The table below lists the product of resistivity and mean free path, Drude plasma energy and density of states near the Fermi level of 12 crystals of space group Immm, all calculated with PBE in VASP.

```
crystal  resistivity × mean free path (×10⁻¹⁶ Ω m²)  Drude plasma energy (eV)  DOS within 0.2 eV of the Fermi level (states/eV per atom)
Hf2TaC3                                       12.61                       5.6                                                       0.23
Zr2NbC3                                       12.75                       5.1                                                       0.28
HfTa2C3                                        9.62                       6.6                                                       0.28
Zr3CN2                                         9.56                       6.7                                                       0.29
TaNb2C3                                        8.07                       7.1                                                       0.34
Al2Cu                                          6.69                       9.7                                                       0.36
Zr2NbN3                                        7.51                       7.5                                                       0.36
ZrTi2N3                                        7.35                       6.8                                                       0.42
Ta2VC3                                         8.15                       6.0                                                       0.44
TiRu3                                          7.91                       5.2                                                       0.99
AgRu3                                          8.04                       4.8                                                       1.26
Ni2Pt                                          5.37                       6.2                                                       1.52
```

There is a tendency, rather than a strict rule, for a larger product of resistivity and mean free path to accompany a lower density of states near the Fermi level. The trend does not hold for AgRu3 and Al2Cu. Although the product of resistivity and mean free path of AgRu3 is larger (8.04 ×10⁻¹⁶ Ω m² against 6.69 ×10⁻¹⁶ Ω m²), its density of states near the Fermi level of 1.26 states/eV per atom is higher than the 0.36 states/eV per atom of Al2Cu.

A further exception is Ta2VC3, which has a larger product of resistivity and mean free path than Zr2NbN3 (8.15 ×10⁻¹⁶ Ω m² compared with 7.51 ×10⁻¹⁶ Ω m²) but a higher density of states near the Fermi level (0.44 states/eV per atom compared with 0.36 states/eV per atom). The density of states near the Fermi level ranges from 0.23 states/eV per atom for Hf2TaC3 up to 1.52 states/eV per atom for Ni2Pt.